Calculated gap between filled and empty levels and maximum atomic spin moment for point defects in crystals that contain gallium

Below are 8 point defects in crystals that contain gallium. We calculated their gap between filled and empty levels and maximum atomic spin moment with PBE+D4, using CP2K 2026.2. Structure relaxation was a separate step. It used another method, PBE.

```
crystal    crystal structure                                      defect  gap between filled and empty levels (eV)  max. spin moment of an atom (μB)
Al2GaInN4             P222_1  Al vacancy (site 2 of 2), cell of 31 atoms                                      0.05                              0.76
AlGa5N6                   Cm  Ga vacancy (site 4 of 5), cell of 35 atoms                                      0.17                              0.70
ZnGaTlO4                 R3m                   N-doped, cell of 28 atoms                                      0.00                              0.56
Al3GaO6                   R3                Ga vacancy, cell of 39 atoms                                      0.00                              0.55
Al6GaBN8               P-42m  Al vacancy (site 3 of 3), cell of 31 atoms                                      0.66                              0.53
Al2GaInO6                 R3  Al vacancy (site 2 of 2), cell of 39 atoms                                      0.00                              0.37
AlGaS3                  C2/m          S-on-Al antisite, cell of 30 atoms                                      0.21                              0.35
Al6GaAs7                 R3m  As vacancy (site 6 of 7), cell of 41 atoms                                      0.00                              0.31
```

Group the crystals by whether they contain nitrogen. The 3 that do have a mean gap between filled and empty levels of 0.29 eV. Those that do not have a mean of 0.04 eV. Plot maximum atomic spin moment against gap between filled and empty levels for these crystals. The points show no clear pattern.